Minimum optical phonon frequency and formation energy computed for a set of crystals of three elements

This table gives computed minimum optical phonon frequency and formation energy for 7 crystals of three elements. The calculations used LDA as implemented in GPAW 26.7.0. The calculations do not produce the mean atomic mass. We obtain it from the formula of each crystal.

```json
[
  {"crystal": "HfTiN2 (P-6m2)", "mean atomic mass (u)": 63.6, "min. optical phonon at Γ (cm⁻¹)": 197.3, "formation energy (eV/atom)": -2.04},
  {"crystal": "Li2AgPd (Heusler)", "mean atomic mass (u)": 57.0, "min. optical phonon at Γ (cm⁻¹)": 124.5, "formation energy (eV/atom)": -0.31},
  {"crystal": "Sn3SeS2 (P-3m1)", "mean atomic mass (u)": 83.2, "min. optical phonon at Γ (cm⁻¹)": 46.2, "formation energy (eV/atom)": -0.49},
  {"crystal": "MnCrAl2 (Heusler)", "mean atomic mass (u)": 40.2, "min. optical phonon at Γ (cm⁻¹)": 226.3, "formation energy (eV/atom)": -0.04},
  {"crystal": "Ta2HgMo (Heusler)", "mean atomic mass (u)": 164.6, "min. optical phonon at Γ (cm⁻¹)": 117.0, "formation energy (eV/atom)": 0.26},
  {"crystal": "TiCoAs (half-Heusler)", "mean atomic mass (u)": 60.6, "min. optical phonon at Γ (cm⁻¹)": 265.7, "formation energy (eV/atom)": -0.97},
  {"crystal": "BPO4 (I-4)", "mean atomic mass (u)": 17.6, "min. optical phonon at Γ (cm⁻¹)": 234.4, "formation energy (eV/atom)": -2.61}
]
```

A higher mean atomic mass usually goes with a lower minimum optical phonon frequency in this set. TiCoAs and MnCrAl2 form an exception. TiCoAs leads in mean atomic mass, with 60.6 u against 40.2 u. Its minimum optical phonon frequency is higher nonetheless, with 265.7 cm⁻¹ against 226.3 cm⁻¹. The minimum optical phonon frequency spans from 46.2 cm⁻¹ for Sn3SeS2 to 265.7 cm⁻¹ for TiCoAs.